The table lists the densities of 17 crystals of space group P1, as calculated with PBE in VASP. No calculation is involved in the mean atomic mass, which is given by the formula of each crystal.

| crystal | density (g/cm³) | mean atomic mass (u) |
|---|---|---|
| HgCdTe2 | 7.2 | 142.1 |
| Te7Se2 | 5.8 | 116.8 |
| Ge2Sb2Te5 | 5.9 | 114.1 |
| GeSnSb4Se8 | 5.2 | 93.6 |
| CsSrBr3 | 3.5 | 92.0 |
| Ga5Sb3AsP | 5.1 | 82.0 |
| W2MoSi5Ge | 9.0 | 75.2 |
| ZrWS4 | 4.0 | 67.2 |
| Si10GeSn8C | 4.4 | 65.8 |
| AlGaIn6P8 | 4.3 | 64.6 |
| AlGa3Sb2P6 | 4.1 | 55.5 |
| Al3In3AsP5 | 3.8 | 54.6 |
| ScGaIn2N4 | 5.7 | 50.0 |
| Al5SbAsP3 | 3.1 | 42.5 |
| Si5Ge7P16 | 3.2 | 40.9 |
| ZrHfTi6O16 | 4.5 | 33.9 |
| Al5BN6 | 3.1 | 19.1 |

- Crystals that contain tellurium, 3 in number, average 6.3 g/cm³ in density, while the remaining crystals average 4.5 g/cm³.
- In most cases, the density is higher where the mean atomic mass is higher.
- An exception is formed by CsSrBr3 and ScGaIn2N4: CsSrBr3 has the higher mean atomic mass (92.0 u against 50.0 u), yet its density is lower (3.5 g/cm³ against 5.7 g/cm³).
- The lower density of CsSrBr3 compared with ScGaIn2N4, despite its heavier atoms, is explained by the greater volume per atom, 43.8 Å³ against 14.6 Å³.
- A similar exception is presented by ZrWS4 in comparison with ZrHfTi6O16. Although a higher mean atomic mass is computed for ZrWS4 (67.2 u, against 33.9 u for ZrHfTi6O16), a density of 4.0 g/cm³ is obtained, which is lower than the value of 4.5 g/cm³ for ZrHfTi6O16.
- More room is taken up by each atom in ZrWS4 than in ZrHfTi6O16 (28.0 Å³ against 12.4 Å³). This accounts for the lower density of ZrWS4, even though its atoms are heavier.

Some of these crystals exist only on paper, and calculations of this kind do not reveal whether all of them can be made.